For 12 crystals of space group P4/mmm, the lattice parameter a and density of states near the Fermi level were calculated with RPBE, using Quantum ESPRESSO. The values are given in the table below.

| crystal | a (Å) | DOS within 0.2 eV of the Fermi level (states/eV per atom) |
|---|---|---|
| Al2RhIr | 4.2854 | 0.321 |
| ZrHfN2 | 3.2457 | 0.327 |
| HfGeN2 | 3.2416 | 0.350 |
| Al2CuRh | 4.2690 | 0.384 |
| Al2RhRu | 4.2569 | 0.409 |
| HfTiN2 | 3.1464 | 0.438 |
| TiTaAl5Co | 3.8203 | 0.615 |
| ZrMoN2 | 3.1664 | 0.661 |
| TaCu2Ru | 3.7160 | 0.664 |
| TiAl5CoW | 3.7752 | 0.708 |
| TiAl5CoMo | 3.7660 | 0.735 |
| TaCo2Ru | 3.7564 | 1.066 |

In this set of crystals, the lattice parameter a shows no clear dependence on the density of states near the Fermi level.